For each of 9 crystals of four elements, the mean nearest-neighbour distance, band gap and density were calculated with SCAN, using VASP 6.6.1, and are entered in the table.

\begin{tabular}{lrrr}
\hline
crystal & mean nearest-neighbour distance (Å) & band gap (eV) & density (g/cm³) \\
\hline
CsKB6H6 (F-43m) & 1.4963 & 4.95 & 2.05 \\
BaSrTi2O6 (Pmm2) & 2.0721 & 2.43 & 5.57 \\
InHgSnO4 (Pmc2\_1) & 2.1315 & 0.00 & 8.55 \\
NbCrW2C4 (Pmm2) & 2.1378 & 0.00 & 11.48 \\
Ti3Nb2C2N3 (R3m) & 2.1610 & 0.00 & 6.36 \\
MgScNO (P4/mmm) & 2.1777 & 1.25 & 3.91 \\
HfCrCuSe4 (P2/m) & 2.5591 & 0.28 & 7.08 \\
MgCdAuSn (F-43m) & 2.9834 & 0.00 & 9.19 \\
Cs2Pb2IBr5 (I4/mmm) & 3.2172 & 1.74 & 4.71 \\
\hline
\end{tabular}

Where the band gap is larger, the density tends to be lower. Compare BaSrTi2O6 with MgScNO: BaSrTi2O6 has the larger band gap (2.43 eV against 1.25 eV) but the higher density (5.57 g/cm³ against 3.91 g/cm³).